Crystals of space group Cm that contain selenium: density and minimum direct gap

The calculations used r2SCAN+D3(BJ) as implemented in VASP 6.6.1. They were carried out for 11 crystals of space group Cm that contain selenium. The table gives the resulting density and minimum direct gap.

```
crystal	density (g/cm³)	minimum direct gap (eV)
Ga4SeS3	4.2	1.8
GaIn5Se4S2	5.1	0.9
Hf2Sn2Se5S3	6.1	1.5
ZrHf2Se5S	6.5	1.0
Mo4TeSe7	7.0	1.2
TiPt2Se4S2	7.2	0.8
WMo3Se7S	7.2	1.5
W2Mo2Se5S3	7.5	1.4
WMoSe3S	7.6	1.5
W2Se3S	8.8	1.6
W4Te3Se5	9.3	1.2
```

In this table, the density does not follow the minimum direct gap in any clear way. The 5 crystals that contain tungsten have a mean density of 8.1 g/cm³. The others have a mean of 6.0 g/cm³. The highest density in the table belongs to W4Te3Se5, with 9.3 g/cm³. The lowest belongs to Ga4SeS3, with 4.2 g/cm³.